### Calculated maximum atomic spin moment, lattice parameter a and orbital moment of the most magnetic element of crystals of space group P4/mmm

The table collects the calculated maximum atomic spin moment, lattice parameter a and orbital moment of the most magnetic element of 7 crystals of space group P4/mmm, obtained with PBEsol as implemented in the unnamed code.

| crystal | max. spin moment of an atom (μB) | a (Å) | orbital moment of the most magnetic element (μB) |
|---|---|---|---|
| MnIr | 1.99 | 2.66 | 0.060 |
| CoNiPt4 | 2.00 | 2.71 | 0.048 |
| ZnFe2Co4Si | 2.78 | 3.93 | 0.048 |
| Mn4Co3Pt | 3.29 | 2.87 | 0.020 |
| Mn4FeCo3 | 2.69 | 2.80 | 0.017 |
| Mn4Co3Ni | 3.13 | 2.83 | 0.013 |
| Mn4Co3Pd | 3.38 | 2.86 | 0.013 |

In most cases, the orbital moment of the most magnetic element is lower where the maximum atomic spin moment is larger. Counter to the trend, ZnFe2Co4Si shows an orbital moment of the most magnetic element of 0.048 μB, which is higher than the 0.017 μB found for Mn4FeCo3, even though ZnFe2Co4Si has the larger maximum atomic spin moment (2.78 μB against 2.69 μB).